**Density and volume per atom of crystals of space group P4/mmm that contain oxygen**

Table lists 10 crystals of space group P4/mmm that contain oxygen with density and volume per atom, calculated with PBE in the unnamed plane-wave code. Mean atomic mass: taken from the formula, not computed.

```
crystal  mean atomic mass (u)  density (g/cm³)  volume per atom (Å³)
AlO5                       18             1.85                 16.03
Lu2Si2O                    84             8.50                 16.50
Zn5O                       57             5.39                 17.59
NaHfO                      72             6.71                 17.94
Ga2O                       52             4.55                 18.90
ScSi4O                     29             2.48                 19.37
ZnSbO                      68             5.58                 20.14
Na2Al2O                    23             1.76                 21.93
In4O                       95             6.38                 24.73
SrTiO                      50             2.83                 29.62
```

No clear relation between density and volume per atom in this table. Density depends only on the mean atomic mass and the volume per atom: mass in u divided by volume in Å³, then multiplied by 1.6605 to convert to g/cm³.